The following table gives the Poisson's ratio, elastic constant C13, minimum optical phonon frequency and longitudinal speed of sound of 14 crystals of space group R3, as calculated with PET-OMat-S in UPET 0.3.1.

```
crystal     Poisson's ratio  C13 (GPa)  min. optical phonon at Γ (cm⁻¹)  longitudinal speed of sound (km/s)
Ti2FeNiO6              0.33      101.8                           155.70                               7.206
FeCo3Si3Ge             0.27      124.8                           167.38                               6.805
ScGaBi2O6              0.31       46.1                            80.79                               4.510
Si5SnC6                0.17       48.1                           188.16                               9.982
CrCuGe2O6              0.28       79.9                            92.21                               6.755
TaWMoP3                0.24      153.8                           145.66                               6.103
NbCr2AlS6              0.23       45.5                           151.35                               5.954
Li7VO6                 0.26       58.9                           174.20                               7.977
Al2FeBiO6              0.28       77.8                           127.68                               6.554
ScFe2RuO6              0.35      147.9                           172.24                               7.150
LiNbTeO6               0.18       77.4                           159.12                               6.796
Al4Pt3Ir               0.33      141.3                            86.58                               4.808
LaAl2BiO6              0.25       62.8                            90.47                               6.188
Ru4Ge3Sn               0.32      109.9                            95.73                               4.915
```

Of the crystals in the table, Si5SnC6 had the highest minimum optical phonon frequency, at 188.16 cm⁻¹, and ScGaBi2O6 the lowest, at 80.79 cm⁻¹. Crystals with a higher minimum optical phonon frequency generally also had a higher longitudinal speed of sound.

This did not hold for NbCr2AlS6 and CrCuGe2O6. The minimum optical phonon frequency of NbCr2AlS6, 151.35 cm⁻¹, exceeded that of CrCuGe2O6, 92.21 cm⁻¹, but the longitudinal speed of sound of NbCr2AlS6 was lower, at 5.954 km/s against 6.755 km/s. For the rest of the table the mean minimum optical phonon frequency was 144.39 cm⁻¹, whereas for the 3 crystals that contain bismuth it was 99.65 cm⁻¹.